Crystals that contain aluminium compared by Debye temperature and density

For 15 crystals that contain aluminium we tabulate the Debye temperature and density. These are computed results, obtained with GFN1-xTB using tblite 0.8.0.

```json
[
  {"crystal": "Al3AsP2", "structure": "Cc", "elastic Debye temperature (K)": 423.5, "density (g/cm³)": 2.81},
  {"crystal": "Al3Ga3As5P", "structure": "Cm", "elastic Debye temperature (K)": 313.9, "density (g/cm³)": 4.26},
  {"crystal": "Al5GaP6", "structure": "P31m", "elastic Debye temperature (K)": 458.4, "density (g/cm³)": 2.50},
  {"crystal": "AlGaIn2P4", "structure": "P-4m2", "elastic Debye temperature (K)": 322.2, "density (g/cm³)": 3.92},
  {"crystal": "Al5InAs4P2", "structure": "Pmm2", "elastic Debye temperature (K)": 308.5, "density (g/cm³)": 3.81},
  {"crystal": "Al6GaBP8", "structure": "F-43m", "elastic Debye temperature (K)": 470.5, "density (g/cm³)": 2.50},
  {"crystal": "ScAl4Ga2InP8", "structure": "Pm", "elastic Debye temperature (K)": 349.1, "density (g/cm³)": 3.09},
  {"crystal": "AlGa4InAs3P3", "structure": "P1", "elastic Debye temperature (K)": 311.4, "density (g/cm³)": 4.42},
  {"crystal": "AlGa2AsP2", "structure": "C222_1", "elastic Debye temperature (K)": 355.8, "density (g/cm³)": 3.76},
  {"crystal": "Al4Ga3InAs2P6", "structure": "Cm", "elastic Debye temperature (K)": 358.8, "density (g/cm³)": 3.56},
  {"crystal": "Al2AsP", "structure": "P-6m2", "elastic Debye temperature (K)": 354.8, "density (g/cm³)": 3.90},
  {"crystal": "Al2InP3", "structure": "P3m1", "elastic Debye temperature (K)": 368.5, "density (g/cm³)": 3.13},
  {"crystal": "AlGa2In3P6", "structure": "Pm", "elastic Debye temperature (K)": 319.3, "density (g/cm³)": 4.04},
  {"crystal": "Al2AsP", "structure": "Pmmn", "elastic Debye temperature (K)": 408.0, "density (g/cm³)": 3.95},
  {"crystal": "Al2In3P5", "structure": "Imm2", "elastic Debye temperature (K)": 321.6, "density (g/cm³)": 3.79}
]
```

The density and the Debye temperature tend to move in opposite directions: a higher density mostly goes with a lower Debye temperature. One case running against this is Al2AsP (Pmmn), whose density (3.95 g/cm³) exceeds that of ScAl4Ga2InP8 (3.09 g/cm³) while its Debye temperature (408.0 K) is higher than that of ScAl4Ga2InP8 (349.1 K). If we separate out the 8 crystals that contain indium, their mean Debye temperature comes to 332.4 K, compared with 397.8 K for the rest.